## Band gap, ionisation energy and electron affinity of films with (11-20) faces

The entries in the table are the band gap, ionisation energy and electron affinity of 8 films with (11-20) faces, computed with PBE+D3(BJ) in CP2K. The geometries entering these calculations come from an earlier relaxation with PBEsol.

```
crystal           crystal structure              film  band gap (eV)  ionisation energy (eV)  electron affinity (eV)
Al3P2N(11-20)                  P3m1             5.4 Å          0.734                     5.5                     4.8
Mg2ZnCdO4(11-20)               R-3m             6.1 Å          0.636                     4.8                     4.2
SiC3(11-20)                     R3m             4.2 Å          0.462                     4.5                     4.0
Hg2TeSe(11-20)                 P3m1             6.7 Å          1.259                     5.2                     4.0
NaSbTeSe(11-20)                 R3m             6.3 Å          0.627                     4.6                     4.0
Al2PN(11-20)                    R3m             3.4 Å          2.719                     6.1                     3.3
AlBN2(11-20)                   P3m1             8.6 Å          2.680                     5.1                     2.4
SiC(11-20)                 wurtzite  10.8 Å, H-capped          2.849                     5.0                     2.2
```

The ionisation energy ranges from 4.5 eV for SiC3(11-20) to 6.1 eV for Al2PN(11-20). The ionisation energy and the band gap go roughly hand in hand: a higher ionisation energy usually comes with a larger band gap.

The trend does not hold for Al3P2N(11-20) and SiC(11-20). With 5.5 eV, Al3P2N(11-20) has the higher ionisation energy (against 5.0 eV for SiC(11-20)), but its band gap is smaller: 0.734 eV against 2.849 eV. Among the entries, 3 crystals contain aluminium. Their ionisation energy averages 5.6 eV, while the others average 4.8 eV.